### Crystals with the rutile structure and their formation energy, lattice parameter c and mean nearest-neighbour distance

We have now calculated the formation energy, lattice parameter c and mean nearest-neighbour distance for 6 crystals with the rutile structure, using PET-MAD-S 1.6+D3(BJ) in UPET 0.3.1, and the results are collected in the table.

| crystal | formation energy (eV/atom) | c (Å) | mean nearest-neighbour distance (Å) |
|---|---|---|---|
| SrF2 | -4.171 | 3.868 | 2.4030 |
| CaF2 | -4.208 | 3.567 | 2.2437 |
| CdF2 | -2.465 | 3.520 | 2.2034 |
| HgF2 | -1.586 | 4.207 | 2.0536 |
| MgF2 | -3.883 | 3.030 | 1.9684 |
| MgH2 | -0.254 | 2.995 | 1.9081 |

Where the mean nearest-neighbour distance is larger, the formation energy is usually lower. A case that breaks the pattern is SrF2 next to CaF2. Its mean nearest-neighbour distance is larger, 2.4030 Å compared with 2.2437 Å, and still its formation energy is higher, -4.171 eV/atom compared with -4.208 eV/atom.